# Films with (10-10) faces that contain sulfur and their electron affinity, ionisation energy and band gap

For 11 films with (10-10) faces that contain sulfur we calculated the electron affinity, ionisation energy and band gap with HSE06@PBE in GPAW, and the table collects those values. We took the structures as relaxed with PBE and then ran the calculations on them.

```
crystal,crystal structure,film,electron affinity (eV),ionisation energy (eV),band gap (eV)
Zn3SeS2(10-10),–,"10 Å, Se at the surface",3.479,6.2,2.76
Zn4S3O(10-10),–,"13 Å, O at the surface",3.705,6.4,2.72
NaS(10-10),P-62m,17.7 Å,2.950,4.4,1.49
Zn3TeS2(10-10),–,"10 Å, Te at the surface",3.321,4.9,1.61
Mg3Cd3Te2SeS3(10-10),P31m,19.5 Å,4.154,6.4,2.24
ZnS(10-10),P6_3mc,13.3 Å,3.676,6.7,2.98
Zn3S2O(10-10),–,"10 Å, O at the surface",3.799,6.5,2.75
Zn2SeS(10-10),P6_3mc,10.3 Å,3.709,6.3,2.58
NaNbS2(10-10),P6_3/mmc,5.9 Å,3.736,4.3,0.59
MgS(10-10),P6_3mc,3.5 Å,3.369,5.4,2.08
GaInS3(10-10),R32,7.4 Å,4.781,7.0,2.23
```

For ionisation energy, the two ends are GaInS3(10-10) at 7.0 eV and NaNbS2(10-10) at 4.3 eV. So ionisation energy and band gap tend to rise together, and a higher ionisation energy generally means a larger band gap. Not every crystal fits, though. GaInS3(10-10) has an ionisation energy of 7.0 eV against 6.2 eV for Zn3SeS2(10-10), but its band gap, at 2.23 eV, is smaller than the 2.76 eV of Zn3SeS2(10-10).